Calculated density of states near the Fermi level, Fermi velocity and lattice parameter a for crystals with the rock-salt structure

Using VASP and TPSS, the density of states near the Fermi level, Fermi velocity and lattice parameter a were calculated for 9 crystals with the rock-salt structure, as listed in the table below. The mean atomic mass needs no calculation, since the formula alone fixes it.

```
crystal	mean atomic mass (u)	DOS within 0.2 eV of the Fermi level (states/eV per atom)	mean Fermi velocity (×10⁵ m/s)	a (Å)
TiN	31	0.421	7.068	4.2467
FeO	36	0.653	3.088	4.2821
HfN	96	0.306	10.729	4.5266
ZrN	53	0.333	10.203	4.5919
ZrB	51	0.584	6.438	4.8967
TiP	39	0.652	5.133	4.9765
GaP	50	0.539	8.039	5.1335
LaO	77	0.487	7.293	5.1373
TbSe	119	3.671	0.829	5.8201
```

- HfN has the highest Fermi velocity in the table, at 10.729 ×10⁵ m/s, and TbSe the lowest, at 0.829 ×10⁵ m/s.
- Crystals with a higher Fermi velocity mostly have a lower density of states near the Fermi level.
- GaP does not fit this tendency. Its Fermi velocity is higher than that of TiN (8.039 ×10⁵ m/s against 7.068 ×10⁵ m/s), yet its density of states near the Fermi level is higher (0.539 states/eV per atom against 0.421 states/eV per atom).
- In the series TiN 7.068 ×10⁵ m/s, ZrN 10.203 ×10⁵ m/s, HfN 10.729 ×10⁵ m/s, only one element changes, moving down its group, and the Fermi velocity goes up at every step.